Table of density of states near the Fermi level and Fermi velocity for crystals that contain silver

For 7 crystals that contain silver, the density of states near the Fermi level and Fermi velocity were calculated with PBEsol+D3(BJ) using GPAW. The results are given in the table. Structural relaxation was carried out beforehand with PBE.

| crystal | structure | DOS within 0.2 eV of the Fermi level (states/eV per atom) | mean Fermi velocity (×10⁵ m/s) |
|---|---|---|---|
| Zn2AgAu | Heusler | 0.242 | 14.29 |
| Cd2AgAu | Heusler | 0.255 | 14.53 |
| Mg2AgAu | Heusler | 0.275 | 12.71 |
| AgAu | WC type | 0.296 | 12.66 |
| CdAg2Sn | P3m1 | 0.352 | 8.84 |
| AgAuBi2 | Immm | 0.473 | 7.49 |
| InAgBi2 | Immm | 0.492 | 8.61 |

InAgBi2 has the highest density of states near the Fermi level of all entries, 0.492 states/eV per atom, while Zn2AgAu has the lowest density of states near the Fermi level, 0.242 states/eV per atom. Crystals with a higher density of states near the Fermi level tend to have a lower Fermi velocity, although not without exception. An exception is Cd2AgAu: its density of states near the Fermi level is higher than that of Zn2AgAu (0.255 states/eV per atom against 0.242 states/eV per atom), yet its Fermi velocity is higher (14.53 ×10⁵ m/s against 14.29 ×10⁵ m/s).